Calculated band gaps for crystals of space group Imma that contain oxygen

In this experiment 7 crystals of space group Imma that contain oxygen were calculated with PBE in CP2K 2026.2, and their band gaps are set out below. Geometries were taken from a prior relaxation with PBEsol. The mean atomic mass is not a calculated result. It follows directly from the chemical formula.

```
crystal,band gap (eV),mean atomic mass (u)
SrNbO3,0.00,45.70
BaGe2SnO7,0.91,46.66
LuZr2AlO7,1.11,45.13
SnO2,1.75,50.24
BaHfGe2O7,2.15,52.10
LaGaO3,3.45,51.33
Mg2SiO4,4.71,20.10
```

No crystal in the table exceeds Mg2SiO4 in band gap (4.71 eV), and none falls below SrNbO3 (0.00 eV). Ordering the crystals by band gap does not bring the mean atomic mass into any recognisable order.